For 8 crystals of space group R3m, the Fermi velocity and volume per atom given below were calculated with PBEsol using Quantum ESPRESSO 7.5. The mean atomic mass needs no calculation beyond the formula itself.

```
crystal,mean Fermi velocity (×10⁵ m/s),volume per atom (Å³),mean atomic mass (u)
MgSnSb2,3.646,34.1,96.6
HfNbC,3.901,14.8,94.5
ZrHfC,3.919,16.4,93.9
ZnRuAs2,3.751,21.0,79.1
WSiC2,3.450,11.5,59.0
Nb2AlC,4.891,14.3,56.2
GaAgO2,1.309,13.2,52.4
TiVCN,4.424,9.1,31.2
```

A larger volume per atom tends to go with a higher mean atomic mass in this table. ZnRuAs2 and HfNbC go against this tendency: ZnRuAs2 has the larger volume per atom (21.0 Å³ against 14.8 Å³), yet its mean atomic mass, 79.1 u, is lower than that of HfNbC, 94.5 u.

A mean volume per atom of 13.2 Å³ holds for the 5 crystals that contain carbon, against 22.8 Å³ for the rest. Of all entries, MgSnSb2 has the largest volume per atom (34.1 Å³) and TiVCN has the smallest (9.1 Å³).